**Surface energy and mean nearest-neighbour distance of films that contain gold**

The table below lists the surface energy and mean nearest-neighbour distance of 10 films that contain gold, all calculated with EAM in LAMMPS.

| crystal | crystal structure | film | surface energy (J/m²) | mean nearest-neighbour distance (Å) |
|---|---|---|---|---|
| AgAu(101) | P4/mmm | 14.1 Å | 0.950 | 2.7872 |
| Au3Pd(111) | Cu3Au type | 9.5 Å | 1.052 | 2.7742 |
| AuPt3(001) | C2/c | 6.9 Å | 1.069 | 2.7521 |
| AuPt(110) | P4/mmm | 8.0 Å | 1.463 | 2.7133 |
| Ag6Au7(10-11) | R-3m | 4.6 Å | 0.922 | 2.6977 |
| AuPd(11-20) | R-3m | 5.7 Å | 1.415 | 2.6820 |
| AgAu2Pt3(010) | Amm2 | 6.9 Å | 1.681 | 2.6496 |
| CuAu(110) | P4/mmm | 12.3 Å | 1.417 | 2.6470 |
| CoCuAuPt(110) | Pmm2 | 6.7 Å | 1.722 | 2.5739 |
| Co3Au(111) | Cu3Au type | 4.2 Å | 1.599 | 2.5156 |

In most of the table, the mean nearest-neighbour distance falls as the surface energy rises, so that a higher surface energy tends to come with a smaller mean nearest-neighbour distance. Au3Pd(111) and Ag6Au7(10-11) go against this. Although Au3Pd(111) has the higher surface energy of the two (1.052 J/m² and 0.922 J/m²), its mean nearest-neighbour distance of 2.7742 Å is larger than the 2.6977 Å of Ag6Au7(10-11). The surface energy ranges from 0.922 J/m² for Ag6Au7(10-11) up to 1.722 J/m² for CoCuAuPt(110).